Below are maximum atomic spin moment and gap between filled and empty levels of 11 point defects in crystals that contain carbon. All values come from LAK calculations in VASP. All structures had been relaxed with r2SCAN before these calculations.

\begin{tabular}{lrrrr}
\hline
crystal & crystal structure & defect & max. spin moment of an atom (μB) & gap between filled and empty levels (eV) \\
\hline
Hf2CN4 & P-3m1 & Bi-doped, cell of 28 atoms & 0.133 & 0.17 \\
HfSiC2 & P3m1 & As-doped, cell of 32 atoms & 0.155 & 0.27 \\
MgCO3 & R-3c & Mg vacancy, cell of 39 atoms & 0.163 & 0.00 \\
CN & Pnnm & As-doped, cell of 32 atoms & 0.223 & 1.30 \\
CaCN2 & R-3m & Ga-doped, cell of 32 atoms & 0.243 & 0.00 \\
CO2 & P4\_12\_12 & 12.5\% Sb & 0.265 & 1.16 \\
K2CO3 & C2/c & 25\% B & 0.302 & 0.22 \\
Hf2Si3C5 & R3m & V-doped, cell of 30 atoms & 0.569 & 0.00 \\
SiC & zinc blende & 3.7\% V & 0.999 & 0.00 \\
NiCO3 & R-3c & O interstitial, cell of 41 atoms & 1.734 & 2.34 \\
TiSiC2 & P3m1 & Fe-doped, cell of 48 atoms & 3.241 & 0.00 \\
\hline
\end{tabular}

Averaged over the 4 crystals that contain oxygen, the gap between filled and empty levels is 0.93 eV. For the rest it is 0.25 eV. No clear link between the maximum atomic spin moment and the gap between filled and empty levels appears here.